For each of 14 point defects in crystals that contain niobium, the density of states near the Fermi level and change in volume per atom were calculated with PBEsol using the unnamed plane-wave code and are given in the table below.

```json
[
  {"crystal": "NbRu3", "crystal structure": "Cu3Au type", "defect": "11.1% Zr", "DOS within 0.4 eV of the Fermi level (states/eV per atom)": 1.116, "change in volume (%)": 0.551},
  {"crystal": "Nb3W", "crystal structure": "Pmmm", "defect": "4.17% Ta, −0.8% biaxial strain in the (100) plane", "DOS within 0.4 eV of the Fermi level (states/eV per atom)": 0.983, "change in volume (%)": -0.052},
  {"crystal": "Nb", "crystal structure": "bcc", "defect": "12.5% As", "DOS within 0.4 eV of the Fermi level (states/eV per atom)": 0.677, "change in volume (%)": -2.708},
  {"crystal": "Nb3Ru", "crystal structure": "P4/mmm", "defect": "Mo-doped, cell of 32 atoms", "DOS within 0.4 eV of the Fermi level (states/eV per atom)": 0.616, "change in volume (%)": -0.379},
  {"crystal": "Nb2Si3C5", "crystal structure": "Imm2", "defect": "4% B", "DOS within 0.4 eV of the Fermi level (states/eV per atom)": 0.430, "change in volume (%)": 0.552},
  {"crystal": "Nb3S4", "crystal structure": "P6_3/m", "defect": "V-doped, cell of 28 atoms", "DOS within 0.4 eV of the Fermi level (states/eV per atom)": 0.418, "change in volume (%)": -1.156},
  {"crystal": "BaNb3O6", "crystal structure": "R3m", "defect": "Ta-doped, cell of 30 atoms", "DOS within 0.4 eV of the Fermi level (states/eV per atom)": 0.399, "change in volume (%)": 0.056},
  {"crystal": "Ti3Nb2CN4", "crystal structure": "Cm", "defect": "16.7% Ta", "DOS within 0.4 eV of the Fermi level (states/eV per atom)": 0.398, "change in volume (%)": -0.020},
  {"crystal": "Ta3NbC4", "crystal structure": "Cmmm", "defect": "Sn-doped, cell of 32 atoms", "DOS within 0.4 eV of the Fermi level (states/eV per atom)": 0.325, "change in volume (%)": 1.164},
  {"crystal": "NbAu2", "crystal structure": "P6/mmm", "defect": "8.33% Pt", "DOS within 0.4 eV of the Fermi level (states/eV per atom)": 0.319, "change in volume (%)": -0.658},
  {"crystal": "TaNb4N5", "crystal structure": "P-6m2", "defect": "20% C", "DOS within 0.4 eV of the Fermi level (states/eV per atom)": 0.313, "change in volume (%)": 1.037},
  {"crystal": "Hf4Nb2CN5", "crystal structure": "P3m1", "defect": "16.7% Sn", "DOS within 0.4 eV of the Fermi level (states/eV per atom)": 0.292, "change in volume (%)": 1.068},
  {"crystal": "HfNbC2", "crystal structure": "P4/mmm", "defect": "Y-doped, cell of 32 atoms", "DOS within 0.4 eV of the Fermi level (states/eV per atom)": 0.282, "change in volume (%)": 1.333},
  {"crystal": "TaNb5N6", "crystal structure": "Cm", "defect": "Sn-doped, cell of 36 atoms", "DOS within 0.4 eV of the Fermi level (states/eV per atom)": 0.247, "change in volume (%)": 1.708}
]
```

As a rule, the density of states near the Fermi level is lower for the crystals whose change in volume per atom is larger. Compare NbRu3 with 11.1% Zr and V-doped Nb3S4. The change in volume per atom is 0.551 % for NbRu3 with 11.1% Zr and -1.156 % for V-doped Nb3S4, and the density of states near the Fermi level is 1.116 states/eV per atom for NbRu3 with 11.1% Zr and 0.418 states/eV per atom for V-doped Nb3S4. The crystal with the larger change in volume per atom thus has the higher density of states near the Fermi level, against the tendency.